Values of bulk modulus and shear modulus for a set of crystals that contain tantalum

Below are the bulk modulus and shear modulus of 11 crystals that contain tantalum. None of these numbers comes from experiment. They were all calculated in UPET 0.3.1 at the PET-OMAD-S level.

| crystal | structure | bulk modulus (GPa) | shear modulus (GPa) |
|---|---|---|---|
| TaVN2 | P-6m2 | 311 | 215 |
| Ta5NbC6 | C2/m | 302 | 154 |
| Ta5VC6 | P-3m1 | 301 | 164 |
| Hf2Ta5N7 | C2/m | 290 | 125 |
| TaMo2B6 | R-3m | 287 | 173 |
| Zr2HfTa3N6 | P-62m | 271 | 151 |
| Ta3Al4C6 | R-3m | 221 | 137 |
| YTaC2 | R-3m | 220 | 163 |
| TaNb5P6 | Pmm2 | 178 | 102 |
| LiTaO3 | R-3 | 88 | 33 |
| TaInSe2S2 | P2_1/c | 76 | 40 |

In this set, TaVN2 has the highest shear modulus: 215 GPa. LiTaO3 lies at the other end, with 33 GPa. The bulk modulus and the shear modulus tend to rise together in this table. A crystal with a higher bulk modulus will most often have a higher shear modulus. A few may break the pattern. Here is a case that breaks the rule. Hf2Ta5N7 has a bulk modulus of 290 GPa, YTaC2 one of 220 GPa. So the bulk modulus is higher for Hf2Ta5N7. Its shear modulus is 125 GPa, though, and that is lower than 163 GPa for YTaC2.